# Effective electron mass, elastic constant C44 and elastic constant C33 of crystals of three elements

The following 14 crystals of three elements were calculated with PBE in the unnamed plane-wave code, and the table reports their effective electron mass, elastic constant C44 and elastic constant C33.

| crystal | structure | electron mass (mₑ) | C44 (GPa) | C33 (GPa) |
|---|---|---|---|---|
| KAlF4 | I-4m2 | 0.595 | 2 | 25.4 |
| Ga2CdSe4 | I-4 | 0.139 | 27 | 47.8 |
| Ga2HgS4 | P-42m | 0.160 | 25 | 57.6 |
| ZnAl2Se4 | I-4 | 0.182 | 34 | 60.8 |
| LiAuO | I4/mmm | 0.548 | 17 | 80.6 |
| Al2SbAs | R3m | 0.086 | 29 | 115.1 |
| GaIn4P5 | R3m | 0.046 | 30 | 123.5 |
| Al2CS | R3m | 0.333 | 42 | 140.3 |
| SrCa2F6 | I4/mmm | 0.560 | 26 | 142.2 |
| Ca6GaN5 | P6_3/mcm | 0.343 | 11 | 155.9 |
| Hf2GeN4 | I-42d | 0.566 | 95 | 257.7 |
| Ge3Sn3N8 | R3 | 0.117 | 53 | 265.4 |
| SrHfO3 | P4/mbm | 0.512 | 92 | 346.4 |
| Al3InO6 | R-3 | 0.346 | 86 | 357.1 |

Among the crystals listed, Hf2GeN4 has the highest elastic constant C44, at 95 GPa, while KAlF4 has the lowest, at 2 GPa. A higher elastic constant C44 usually goes with a higher elastic constant C33 in this table. The trend does not hold for ZnAl2Se4 and Ca6GaN5. Although the elastic constant C44 of ZnAl2Se4 is higher (34 GPa compared with 11 GPa), its elastic constant C33 of 60.8 GPa is lower than the 155.9 GPa of Ca6GaN5. Splitting the table by whether the crystals contain oxygen gives mean elastic constants C44 of 65 GPa for those 3 and 34 GPa for the rest.